This table holds ionisation energy and minimum direct gap of 11 films that contain germanium. None of it is measured. I calculated everything with PBEsol in VASP 6.6.1.

```
crystal         crystal structure                    film  ionisation energy (eV)  minimum direct gap (eV)
MgGeAs2(010)               Pna2_1                  12.6 Å                     5.2                     1.31
TiSiGeC(11-20)               P3m1                   3.6 Å                     3.5                     0.23
CdGeAs2(110)                    –  8 Å, As at the surface                     5.0                     0.80
Ge2TeS(010)                    Cm                  10.0 Å                     4.7                     0.66
SiGe4Sn(100)                 Imm2         4.1 Å, H-capped                     4.8                     1.44
SiGe(10-10)              wurtzite        16.9 Å, H-capped                     4.3                     0.55
Ge2SnTe3(010)                  Cm                   8.5 Å                     4.5                     0.52
Hf3Ge2O10(001)                  –  8 Å, Ge at the surface                     7.0                     2.53
SiGe4(100)                   C2/m        17.2 Å, H-capped                     4.4                     0.86
Si3Ge(010)                 Pmc2_1         6.7 Å, H-capped                     4.6                     0.98
ZnGeO3(11-20)                 R3c                   7.5 Å                     6.9                     1.19
```

A higher ionisation energy tends to go with a larger minimum direct gap, though not in every case. One exception: CdGeAs2(110) has a higher ionisation energy than Si3Ge(010), 5.0 eV against 4.6 eV, but its minimum direct gap is smaller, 0.80 eV against 0.98 eV. Compare Hf3Ge2O10(001) and ZnGeO3(11-20): ionisation energy 7.0 eV and 6.9 eV, nearly equal. Minimum direct gap 2.53 eV and 1.19 eV, clearly apart. Averaged over the 5 crystals that contain silicon, the ionisation energy is 4.3 eV. For the others it is 5.5 eV. Hf3Ge2O10(001) has the highest ionisation energy in the table, 7.0 eV. TiSiGeC(11-20) has the lowest, 3.5 eV.